# Volume per atom, minimum optical phonon frequency and elastic constant C44 of crystals that contain antimony

This table holds calculated volume per atom, minimum optical phonon frequency and elastic constant C44 for 8 crystals that contain antimony. The method is r2SCAN+rVV10, and the program is VASP 6.6.1.

| crystal | structure | volume per atom (Å³) | min. optical phonon at Γ (cm⁻¹) | C44 (GPa) |
|---|---|---|---|---|
| TaFeSb | half-Heusler | 17.17 | 184.4 | 84 |
| GaIn3Sb4 | P-43m | 33.15 | 40.4 | 30 |
| InBSbP | R3m | 21.73 | 66.2 | 39 |
| InAlSb2 | P-4m2 | 31.89 | 49.6 | 34 |
| Al3SbAs2 | I-4m2 | 24.80 | 75.1 | 50 |
| NiSb2O6 | P-31m | 11.25 | 110.2 | 66 |
| AlGa2SbAs2 | P3m1 | 24.55 | 33.8 | 34 |
| AlGa2SbP2 | P3m1 | 22.80 | 41.8 | 38 |

The elastic constant C44 ranges from 30 GPa for GaIn3Sb4 up to 84 GPa for TaFeSb. Crystals with a higher minimum optical phonon frequency mostly have a higher elastic constant C44 too. GaIn3Sb4 and AlGa2SbAs2 go against this. GaIn3Sb4 has the higher minimum optical phonon frequency, 40.4 cm⁻¹ to 33.8 cm⁻¹, while its elastic constant C44 of 30 GPa is lower than the 34 GPa of AlGa2SbAs2. Not all of these crystals are necessarily makeable, and the calculations do not show which are. Some exist only on paper.